# Crystals of 5 elements: computed band gap, effective electron mass and Poisson's ratio

The band gap, effective electron mass and Poisson's ratio given below were computed for 6 crystals of 5 elements at the r2SCAN level, with VASP 6.6.1 used for all runs.

```
crystal              band gap (eV)  electron mass (mₑ)  Poisson's ratio
In2CdSnAs2P2 (Fmm2)           0.45               0.035            0.289
Al2GaCd3As3Se3 (Cm)           1.31               0.097            0.302
Mg2Ge2SbAs2P (C2)             1.08               0.131            0.293
Al4Cu2AsPSe4 (C222)           1.23               0.273            0.297
Be2SiGeAs3P (P1)              0.90               0.309            0.198
Be2SiGeAs2P2 (P1)             0.94               0.311            0.196
```

In terms of Poisson's ratio, Al2GaCd3As3Se3 comes out on top with 0.302, and Be2SiGeAs2P2 at the bottom with 0.196. A higher Poisson's ratio mostly goes together with a larger band gap in this table.

An exception is found for In2CdSnAs2P2 and Be2SiGeAs2P2: In2CdSnAs2P2 has the higher Poisson's ratio of the two (0.289 against 0.196), yet its band gap is smaller (0.45 eV against 0.94 eV). Of the crystals listed, 3 contain germanium. Their mean Poisson's ratio is 0.229, against 0.296 for the remainder.